Table: volume per atom and formation energy for crystals that contain platinum

For this entry we calculated the volume per atom and formation energy of 11 crystals that contain platinum, using PBE+D3(BJ) as implemented in GPAW. No calculation is needed for the mean atomic mass: it follows from the chemical formula.

| crystal | structure | mean atomic mass (u) | volume per atom (Å³) | formation energy (eV/atom) |
|---|---|---|---|---|
| PtSn2Te6 | P-3m1 | 133 | 27.880 | −0.23 |
| TiPtTe4 | C2/m | 126 | 25.352 | −0.43 |
| HfPtTeSe3 | P3m1 | 123 | 23.598 | −0.82 |
| HfPtSnSe6 | P3m1 | 107 | 23.299 | −0.68 |
| HfPtTe2S2 | Pm | 115 | 23.068 | −0.75 |
| PtSnSe4 | C2/m | 105 | 22.791 | −0.37 |
| TaPtSe4 | P2/m | 115 | 21.667 | −0.44 |
| NbPtSe4 | C2/m | 101 | 21.251 | −0.45 |
| NbPtSe2S2 | P2/m | 85 | 20.366 | −0.55 |
| HfPt2SnS8 | C2/m | 79 | 20.156 | −0.73 |
| PtMo3S8 | P-6m2 | 62 | 17.501 | −0.70 |

If you sort by mean atomic mass, you will see the volume per atom climb along with it for most of the crystals, though not for every one. For TaPtSe4 and HfPtSnSe6 the rule breaks down. The mean atomic mass is 115 u for TaPtSe4 and 107 u for HfPtSnSe6, while the volume per atom is 21.667 Å³ for TaPtSe4 and 23.299 Å³ for HfPtSnSe6, so the volume per atom of TaPtSe4 is smaller. If we take only the 4 crystals that contain tellurium, the volume per atom averages 24.974 Å³. Over the remaining crystals it averages 21.004 Å³.